Calculations with SevenNet-l3i5 in SevenNet were carried out for 12 crystals of four elements, and the resulting elastic constant C11 and volume per atom are tabulated below.

```json
[
  {"crystal": "MnCr4FeB4", "structure": "P4/m", "C11 (GPa)": 443.7, "volume per atom (Å³)": 8.93},
  {"crystal": "TiV2MoN4", "structure": "P3m1", "C11 (GPa)": 349.6, "volume per atom (Å³)": 9.55},
  {"crystal": "Al2CuAuO4", "structure": "P-6m2", "C11 (GPa)": 276.2, "volume per atom (Å³)": 10.88},
  {"crystal": "MnCoNiSi", "structure": "F-43m", "C11 (GPa)": 194.9, "volume per atom (Å³)": 11.26},
  {"crystal": "Mg3ScGaO6", "structure": "R3m", "C11 (GPa)": 218.2, "volume per atom (Å³)": 11.86},
  {"crystal": "TiVPb2O6", "structure": "P4/mmm", "C11 (GPa)": 227.8, "volume per atom (Å³)": 12.35},
  {"crystal": "ZrHfCN", "structure": "P4/mmm", "C11 (GPa)": 447.3, "volume per atom (Å³)": 12.42},
  {"crystal": "Mn3CoNiPt", "structure": "P4mm", "C11 (GPa)": 187.0, "volume per atom (Å³)": 13.16},
  {"crystal": "KNaNb2O6", "structure": "R3", "C11 (GPa)": 185.4, "volume per atom (Å³)": 13.36},
  {"crystal": "TaMnAlIr", "structure": "F-43m", "C11 (GPa)": 187.0, "volume per atom (Å³)": 14.45},
  {"crystal": "Mg2Cd2SeS3", "structure": "P3m1", "C11 (GPa)": 73.7, "volume per atom (Å³)": 25.53},
  {"crystal": "Y4SbAsS3", "structure": "P-6m2", "C11 (GPa)": 81.0, "volume per atom (Å³)": 26.72}
]
```

The volume per atom and the elastic constant C11 are seen to move in opposite directions in most cases, so that crystals with a larger volume per atom tend to show a lower elastic constant C11. An exception to this is found in ZrHfCN and Al2CuAuO4. The volume per atom of ZrHfCN is larger (12.42 Å³ against 10.88 Å³), yet its elastic constant C11 is higher, at 447.3 GPa compared with 276.2 GPa. Of the crystals listed, ZrHfCN has the highest elastic constant C11 (447.3 GPa), while Mg2Cd2SeS3 has the lowest elastic constant C11 (73.7 GPa).